**Listing of degree of spin polarisation near the Fermi level, density of states near the Fermi level and net spin moment per atom for crystals of space group P3m1**

The table lists degree of spin polarisation near the Fermi level, density of states near the Fermi level and net spin moment per atom for 10 crystals of space group P3m1, calculated with LDA in Quantum ESPRESSO. All structures were relaxed with PBEsol before these calculations.

```
crystal   degree of spin polarisation (%)  DOS within 0.2 eV of the Fermi level (states/eV per atom)  net moment per atom (μB)
Co5Ni4Pd                            68.00                                                        1.0                     1.140
MgCuO2                               9.17                                                        0.7                     0.055
CdCuO2                              24.96                                                        0.7                     0.140
FeNiAsBr                            38.08                                                        1.2                     0.479
InCoNi                              46.64                                                        1.1                     0.325
FeCoNi                              57.06                                                        1.3                     1.532
CoNi2Pd                             74.81                                                        1.4                     0.864
MnCdO2                              66.03                                                        0.1                     1.215
FeCoPt                              64.02                                                        1.2                     1.531
FeCoPd                              69.95                                                        1.2                     1.545
```

Crystals with a larger net spin moment per atom tend to have a higher degree of spin polarisation near the Fermi level as well. Compare FeCoNi with CoNi2Pd: the net spin moment per atom of FeCoNi is larger at 1.532 μB (against 0.864 μB), but its degree of spin polarisation near the Fermi level of 57.06 % is lower than the 74.81 % of CoNi2Pd. Of the crystals listed, 6 contain cobalt. Their mean degree of spin polarisation near the Fermi level is 63.41 %, that of the others 34.56 %. The highest degree of spin polarisation near the Fermi level belongs to CoNi2Pd (74.81 %), the lowest to MgCuO2 (9.17 %).